The table below lists the density, formation energy and band gap of 11 crystals that contain magnesium, calculated with PBEsol in VASP.

\begin{tabular}{lrrrr}
\hline
crystal & structure & density (g/cm³) & formation energy (eV/atom) & band gap (eV) \\
\hline
RbKMg2F6 & P4/mmm & 3.7 & -3.3065 & 7.1 \\
MgTiO3 & R-3 & 3.9 & -3.0788 & 3.6 \\
Mg3ScGaO6 & R3m & 3.7 & -2.7669 & 2.7 \\
MgHg3O4 & Pmmm & 10.8 & -0.8037 & 0.0 \\
MgSc2Ga2 & P4/mbm & 4.3 & -0.5452 & 0.0 \\
CaMgSi2P4 & I-4 & 2.5 & -0.5096 & 1.0 \\
MgNiAs & half-Heusler & 5.6 & -0.4319 & 0.0 \\
Mg2GaNi3 & R-3m & 6.1 & -0.3649 & 0.0 \\
MgSiAsP & I2\_12\_12\_1 & 3.0 & -0.3459 & 1.1 \\
MgGeSbAs & Ama2 & 4.4 & -0.0587 & 0.0 \\
MgCu3 & R-3m & 6.8 & 0.1257 & 0.0 \\
\hline
\end{tabular}

The density ranges from 2.5 g/cm³ for CaMgSi2P4 to 10.8 g/cm³ for MgHg3O4. If you compare the band gap and the density column, you will see that a larger band gap mostly goes with a lower density. MgTiO3 and CaMgSi2P4 go against this tendency. The band gap is 3.6 eV for MgTiO3 and 1.0 eV for CaMgSi2P4, so it is larger for MgTiO3, but the density of MgTiO3 is higher: 3.9 g/cm³ compared with 2.5 g/cm³.